## Computed values of formation energies for crystals that contain tin

For 8 crystals that contain tin, the formation energies were calculated with PBEsol, using VASP, and the results are collected in the following table. No calculation is needed for the mean atomic mass, which is determined by the formula of each crystal.

```
crystal         structure  mean atomic mass (u)  formation energy (eV/atom)
SrVSi2Sn2            Amm2                    72                        0.16
GeSn3Se2S6             P1                    65                       -0.30
Zn2Cu4GeSnSe8        Amm2                    76                       -0.35
GeSn2Se3            P-3m1                    91                       -0.37
Sn5Pb3Te4Se2S2         P1                   122                       -0.39
HfW2SnSe8            C2/m                   108                       -0.53
KAlSn2O6           P4/mmm                    40                       -1.43
TiSnO4             P6_3mc                    38                       -2.18
```

When the mean atomic mass is compared with the formation energy, no consistent pattern is found for these crystals. If the crystals that contain selenium are taken separately, 5 in number, their mean formation energy is found to be -0.39 eV/atom, compared with -1.15 eV/atom for the remainder. At one end of the range lies SrVSi2Sn2, whose formation energy of 0.16 eV/atom is the highest in the table. At the other end lies TiSnO4, with -2.18 eV/atom. It should be kept in mind that such calculations cannot establish whether every crystal listed can be made. Some are known only on paper.